Listed below are the density of states near the Fermi level and volume per atom of 11 crystals that contain chlorine, as calculated using LDA and the GPAW code.

| crystal | DOS within 0.2 eV of the Fermi level (states/eV per atom) | volume per atom (Å³) |
|---|---|---|
| Na2Cl3 (R-3c) | 0.77 | 21.6 |
| Au2Cl3 (R-3c) | 0.86 | 21.4 |
| Mg2SnPCl3 (P4/mmm) | 0.14 | 21.9 |
| Au2ICl (R-3m) | 0.40 | 22.3 |
| K2WCl6 (Fm-3m) | 0.89 | 22.8 |
| Ag2Cl (CdI2 type) | 0.16 | 17.5 |
| Hg2AsCl (R3m) | 0.17 | 28.3 |
| TaMoP2Cl2 (P-6m2) | 0.64 | 16.8 |
| CaMoS2Cl (I-4m2) | 0.57 | 22.6 |
| TaMoSb2Cl2 (P-6m2) | 0.57 | 20.1 |
| Hg2PCl (P3m1) | 0.15 | 26.7 |

We find no systematic dependence of the volume per atom on the density of states near the Fermi level among these crystals. The density of states near the Fermi level is highest for K2WCl6 (0.89 states/eV per atom) and lowest for Mg2SnPCl3 (0.14 states/eV per atom).